Films with (110) faces that contain silicon: minimum direct gap and ionisation energy

The table below lists the minimum direct gap and ionisation energy of 10 films with (110) faces that contain silicon, as calculated with HSE06@PBE in GPAW. The crystal structures had been relaxed with PBEsol before these calculations.

| crystal | crystal structure | film | minimum direct gap (eV) | ionisation energy (eV) |
|---|---|---|---|---|
| MgSiP2(110) | I-42d | 16.2 Å | 1.91 | 5.949 |
| SiSn(110) | zinc blende | 6.4 Å, H-capped | 2.04 | 5.003 |
| SiGe(110) | zinc blende | 5.9 Å, H-capped | 2.16 | 5.046 |
| Si3Ge(110) | Pmn2_1 | 10.4 Å, H-capped | 2.20 | 5.279 |
| Si(110) | C2/m | 10.2 Å, H-capped | 2.36 | 5.228 |
| SiGe2Sn(110) | I-42d | 4.1 Å, H-capped | 2.66 | 5.304 |
| In2Si2O7(110) | C2/m | 5.2 Å | 4.05 | 8.659 |
| Si2N2O(110) | Cmc2_1 | 9.4 Å | 5.39 | 7.684 |
| Lu2Si2O7(110) | C2/m | 10.6 Å | 5.93 | 8.037 |
| SiO2(110) | C222_1 | 4.3 Å | 7.41 | 9.731 |

As a rule, the crystals with the higher ionisation energy are also those with the larger minimum direct gap. This does not hold for MgSiP2(110) and Si(110). The ionisation energy of MgSiP2(110) is higher (5.949 eV against 5.228 eV), but its minimum direct gap is smaller (1.91 eV against 2.36 eV). Averaged over the 4 crystals that contain oxygen, the ionisation energy is 8.528 eV, and averaged over the others, 5.301 eV.